SIESTA 5.4.2 was used to calculate the lattice parameter a, Fermi velocity and formation energy of 10 crystals of the CsCl type with vdW-DF-cx, and the results were entered in the table.

```
crystal   a (Å)  mean Fermi velocity (×10⁵ m/s)  formation energy (eV/atom)
ZnAu     3.1162                            15.1                      -0.241
NaSi     3.4533                            11.2                       0.406
HfRu     3.2180                             7.1                      -0.784
TiRu     3.0559                             6.8                      -0.793
FeRu     2.9301                             3.9                       0.191
MnNi     2.8826                             3.5                       0.042
RuMo     3.0920                             3.3                       0.350
CuPd     2.9712                             3.2                      -0.101
CoRu     2.8956                             3.1                       0.347
FeNi     2.8197                             2.6                       0.095
```

The crystals with the higher Fermi velocity generally also had the larger lattice parameter a. An exception was FeRu: its Fermi velocity of 3.9 ×10⁵ m/s was higher than the 3.3 ×10⁵ m/s of RuMo, yet its lattice parameter a, 2.9301 Å, was smaller than that of RuMo, 3.0920 Å. The Fermi velocity ranged from 2.6 ×10⁵ m/s for FeNi to 15.1 ×10⁵ m/s for ZnAu.